## Computed minimum direct gap, formation energy and effective electron mass in crystals of space group Cmcm

Shown below are 8 crystals of space group Cmcm with their minimum direct gap, formation energy and effective electron mass. All values were calculated with PBEsol using SIESTA.

```
crystal  minimum direct gap (eV)  formation energy (eV/atom)  electron mass (mₑ)
LiClO4                      5.97                       −0.56                 0.8
RbClO4                      5.63                       −0.68                 0.6
ZnSi2O5                     4.34                       −2.32                 0.4
MgZr2O5                     4.38                       −3.37                 1.5
CdAgPO4                     1.68                       −1.53                 0.3
ZnGe2O5                     1.76                       −1.56                 0.2
Na2SnO3                     1.90                       −1.65                 0.4
MgAgPO4                     2.69                       −2.02                 0.4
```

The highest formation energy in the table belongs to LiClO4 (−0.56 eV/atom), the lowest to MgZr2O5 (−3.37 eV/atom). There is no obvious connection here between the formation energy and the minimum direct gap.